# Computed net spin moment per atom outside the frozen 4f shells, volume per atom and formation energy of crystals of four elements

I computed net spin moment per atom outside the frozen 4f shells, volume per atom and formation energy for 10 crystals of four elements with PBE, using VASP 6.6.1. The results are in the table. The mean atomic mass is not computed. I derived it from the formula.

```
crystal,structure,"net moment per atom, without frozen 4f (μB)",volume per atom (Å³),formation energy (eV/atom),mean atomic mass (u)
SmEr2In4Fe2,P-1,0.4,22.3,-0.18,117.3
Nd3GaNiSe7,P6_3,0.0,25.0,-1.60,92.8
Pr6Ga16Ni6Ir,Fm-3m,0.0,17.9,-0.49,86.4
SmErTa2Co22,Cm,1.1,12.6,-0.09,76.0
LaTm2Co4Si4,Immm,0.0,16.7,-0.69,75.0
DyTiFe5Co6,Imm2,1.4,12.7,-0.13,64.9
Sm2Al6NiGe4,R-3m,0.0,20.0,-0.47,62.4
Tb2MnCrC4,Pmmn,0.0,12.1,-0.19,59.1
HoY2Al6Co9,P6/mmm,0.2,14.8,-0.43,57.5
HoSc3V4Si4,Pm,0.0,17.2,-0.55,51.3
```

The formation energy ranges from −1.60 eV/atom for Nd3GaNiSe7 to −0.09 eV/atom for SmErTa2Co22. A larger net spin moment per atom outside the frozen 4f shells tends to go with a higher formation energy, though not in every case. DyTiFe5Co6 and SmErTa2Co22 go against this. DyTiFe5Co6 has the larger net spin moment per atom outside the frozen 4f shells (1.4 μB against 1.1 μB), yet its formation energy is lower: −0.13 eV/atom against −0.09 eV/atom. Not all of these crystals are known to be makeable. Some are only hypothetical, and calculations like these do not settle the question.